### Results for point defects in crystals that contain iridium, density of states near the Fermi level and outward shift of the neighbours

For 8 point defects in crystals that contain iridium, density of states near the Fermi level and outward shift of the neighbours were computed with PBE, using the unnamed code, and are collected below.

```
crystal	crystal structure	defect	DOS within 0.4 eV of the Fermi level (states/eV per atom)	mean outward shift of neighbours (Å)
Ti2CoIr	P4/mmm	Co vacancy, cell of 31 atoms	0.9	-0.057
ZrTaIr2Si2	Pmn2_1	Zr vacancy, cell of 23 atoms	0.6	-0.053
RhIr3O8	P2/m	O vacancy (site 2 of 4), cell of 23 atoms	0.5	-0.074
FeCuIr4Se8	F-43m	Se vacancy (next to 1 Cu and 3 Ir), cell of 27 atoms	0.5	0.151
TiAlIr2	P4/mmm	Ir vacancy, cell of 31 atoms	0.4	-0.051
Al6CoIr5	Cmmm	Ir vacancy (site 2 of 3), cell of 35 atoms	0.3	-0.131
Al2CuIr	Cmme	Al vacancy (12-fold site), cell of 31 atoms	0.2	-0.050
Pt3IrSi4	Pm	Ir vacancy, cell of 31 atoms	0.2	-0.084
```

Knowing the outward shift of the neighbours of a crystal here says little about its density of states near the Fermi level. Mean density of states near the Fermi level: 0.3 states/eV per atom for the 3 crystals that contain aluminium, 0.5 states/eV per atom for all others.